Density of states near the Fermi level, volume per atom and minimum optical phonon frequency for a set of crystals of two elements

Consider 9 crystals of two elements. For each of them, density of states near the Fermi level, volume per atom and minimum optical phonon frequency were calculated with PBEsol, using VASP 6.6.1, and the results are collected in the table.

| crystal | structure | DOS within 0.2 eV of the Fermi level (states/eV per atom) | volume per atom (Å³) | min. optical phonon at Γ (cm⁻¹) |
|---|---|---|---|---|
| RuSi2 | fluorite | 0.73 | 14.86 | 267.1 |
| VPt2 | Immm | 0.68 | 14.16 | 109.7 |
| YCd3 | Fm-3m | 0.33 | 21.94 | 98.1 |
| Al3Ag2 | P-3m1 | 0.32 | 17.46 | 69.9 |
| LiAu8 | I4/mmm | 0.27 | 16.50 | 60.8 |
| TiS2 | P4_2/mnm | 0.14 | 18.92 | 53.1 |
| ThSb2 | P4/nmm | 0.39 | 28.64 | 47.9 |
| Cd7Ge | P4/mmm | 0.39 | 20.86 | 30.1 |
| MgSb2 | I4/mcm | 0.45 | 24.67 | -41.4 |

- Of all entries, RuSi2 shows the highest minimum optical phonon frequency (267.1 cm⁻¹), while MgSb2 shows the lowest (-41.4 cm⁻¹).
- Next, set volume per atom against minimum optical phonon frequency. On the whole, the crystals with a larger volume per atom are those with a lower minimum optical phonon frequency.
- YCd3 runs against this trend. Its volume per atom is larger than that of LiAu8 (21.94 Å³ against 16.50 Å³), yet its minimum optical phonon frequency is higher (98.1 cm⁻¹ against 60.8 cm⁻¹).

In the table, a negative frequency stands for an imaginary one. An imaginary frequency means that the structure is not stable in this form.